Crystals of space group P-4m2 and their effective electron mass, band gap and lattice parameter a

Set out below are the effective electron mass, band gap and lattice parameter a of 7 crystals of space group P-4m2. Every value was calculated with the unnamed code, using PBE+D3(BJ).

| crystal | electron mass (mₑ) | band gap (eV) | a (Å) |
|---|---|---|---|
| SiGeS4 | 0.4 | 1.38 | 3.42 |
| YGaN2 | 0.2 | 0.44 | 3.47 |
| SiSnS4 | 0.2 | 1.22 | 3.53 |
| SiPbS4 | 0.2 | 0.54 | 3.59 |
| Bi2SCl2O | 0.3 | 1.25 | 4.21 |
| Bi2SBr2O | 0.2 | 1.16 | 4.25 |
| Bi2SI2O | 0.2 | 1.23 | 4.30 |

In most cases, the crystal with the larger effective electron mass of a given pair is also the one with the larger band gap. Of the crystals in the table, SiGeS4 has the largest band gap, at 1.38 eV, and YGaN2 the smallest, at 0.44 eV.